Results for point defects in crystals that contain arsenic: change in volume per atom and distance to the site's neighbours

The table below holds the change in volume per atom and distance to the site's neighbours of 9 point defects in crystals that contain arsenic, obtained from SevenNet-0 calculations performed in SevenNet.

```
crystal,crystal structure,defect,change in volume (%),mean distance to neighbours (Å)
AlIn5As2P4,Cm,"Pb-doped, cell of 36 atoms",1.3,2.74
Al2Ga2InAs5,R3m,"Sn-doped, cell of 30 atoms",1.8,2.69
AlGaAsN,R3m,"Te-doped, cell of 28 atoms",2.0,2.65
RbZn4As3,P4/mmm,25% Ga,1.8,2.63
Ga4SbAsP2,R3m,"Sn-doped, cell of 32 atoms",-0.3,2.60
Ga2In4As3P3,P3m1,"Si-doped, cell of 36 atoms",0.8,2.54
MnRhAs,P-62m,16.7% Cu,0.1,2.49
AlGa2As3,Imm2,6.67% Si,0.0,2.45
Al3Ga2AsP4,R3m,"Zn-doped, cell of 30 atoms",0.3,2.40
```

At the extremes of change in volume per atom lie Te-doped AlGaAsN, with 2.0 %, and Sn-doped Ga4SbAsP2, with -0.3 %. In most cases, the change in volume per atom is larger where the distance to the site's neighbours is larger. Sn-doped Ga4SbAsP2 departs from this trend: its distance to the site's neighbours of 2.60 Å exceeds the 2.40 Å of Zn-doped Al3Ga2AsP4, yet its change in volume per atom of -0.3 % is smaller than the 0.3 % of Zn-doped Al3Ga2AsP4. Another counterexample involves Pb-doped AlIn5As2P4 and Te-doped AlGaAsN. Although Pb-doped AlIn5As2P4 has the larger distance to the site's neighbours of the two (2.74 Å against 2.65 Å), its change in volume per atom of 1.3 % is smaller than the value of 2.0 % for Te-doped AlGaAsN.